Results for crystals of space group Imm2: minimum optical phonon frequency and Debye temperature

The table lists the minimum optical phonon frequency and Debye temperature of 9 crystals of space group Imm2, as calculated with PET-OMat-S in UPET 0.3.1.

```
crystal     min. optical phonon at Γ (cm⁻¹)  elastic Debye temperature (K)
Ga7As2P3N2                             53.9                            410
PtGe2Te2Se                             36.5                            176
Hg5Te3Se2                              21.8                            142
Si2Ge3Sn                               65.7                            344
Si4GeSn5                               53.0                            293
CoRhRu                                157.7                            495
Al3AsP2                               108.8                            472
ZrHf2Ti2N5                            115.0                            580
Hf3MoN4                               114.5                            500
```

The table shows a tendency for the minimum optical phonon frequency to be higher in crystals whose Debye temperature is higher. The tendency does not hold for every pair. For Ga7As2P3N2, the Debye temperature is higher than for Si2Ge3Sn (410 K and 344 K), but the minimum optical phonon frequency is lower (53.9 cm⁻¹ and 65.7 cm⁻¹). The minimum optical phonon frequency is highest for CoRhRu, at 157.7 cm⁻¹, and lowest for Hg5Te3Se2, at 21.8 cm⁻¹.